### Results for crystals of space group P2/c: band gaps

Listed below are the band gaps of 6 crystals of space group P2/c. The numbers come from calculations with PBE as the method and GPAW as the code. Structural relaxation was not part of these runs. It had been done before, with PBEsol. The mean atomic mass in the table is not a calculated result but follows directly from the formula.

```
crystal  band gap (eV)  mean atomic mass (u)
LaTaO4             3.9                 63.98
NbGeO4             0.0                 38.26
ScNbO4             3.6                 33.64
ScTaO4             4.1                 48.32
YTaO4              4.0                 55.64
TaAlO4             3.7                 45.32
```

The band gap spans from 0.0 eV for NbGeO4 to 4.1 eV for ScTaO4. In most pairs of crystals, the one with the larger band gap also has the higher mean atomic mass. The band gap of ScTaO4 is larger than that of LaTaO4, 4.1 eV compared with 3.9 eV, and still its mean atomic mass is lower: 48.32 u for ScTaO4, 63.98 u for LaTaO4. For ScTaO4 4.1 eV, YTaO4 4.0 eV, LaTaO4 3.9 eV, each step down the group brings a decrease in band gap.